Crystals of four elements compared by band gap and mean nearest-neighbour distance

Below are band gap and mean nearest-neighbour distance of 10 crystals of four elements. None of the values is measured. They were computed in the unnamed code with r2SCAN+D3(BJ)-ATM. The mean atomic mass is not a calculated result. It follows from the formula.

| crystal | structure | mean atomic mass (u) | band gap (eV) | mean nearest-neighbour distance (Å) |
|---|---|---|---|---|
| Ti3MoSi2C6 | C2 | 30.6 | 0.0 | 1.9377 |
| ScAlIn2O6 | Cm | 39.8 | 3.1 | 1.9755 |
| K2TaNbO6 | Fm-3m | 44.8 | 2.3 | 2.1575 |
| BaZnSO | Cmcm | 62.7 | 2.7 | 2.2782 |
| Ga2CuPSe2 | I-4m2 | 65.3 | 0.6 | 2.3699 |
| NbWSeS3 | P3m1 | 75.3 | 0.0 | 2.4600 |
| GaInSbAs | R3m | 95.3 | 0.2 | 2.5436 |
| BaAg2GeSe4 | I222 | 92.7 | 0.5 | 2.5465 |
| GaIn3BiAs3 | Amm2 | 106.0 | 0.0 | 2.6228 |
| Mg2Cd2HgTe5 | C2 | 111.2 | 1.6 | 2.7949 |

For mean nearest-neighbour distance, Mg2Cd2HgTe5 leads with 2.7949 Å. Ti3MoSi2C6 comes last with 1.9377 Å. Sorting by mean nearest-neighbour distance roughly sorts by mean atomic mass too. The crystals with a larger mean nearest-neighbour distance mostly show a higher mean atomic mass. BaAg2GeSe4 and GaInSbAs form an exception. BaAg2GeSe4 has a larger mean nearest-neighbour distance (2.5465 Å against 2.5436 Å). Its mean atomic mass is lower all the same (92.7 u against 95.3 u).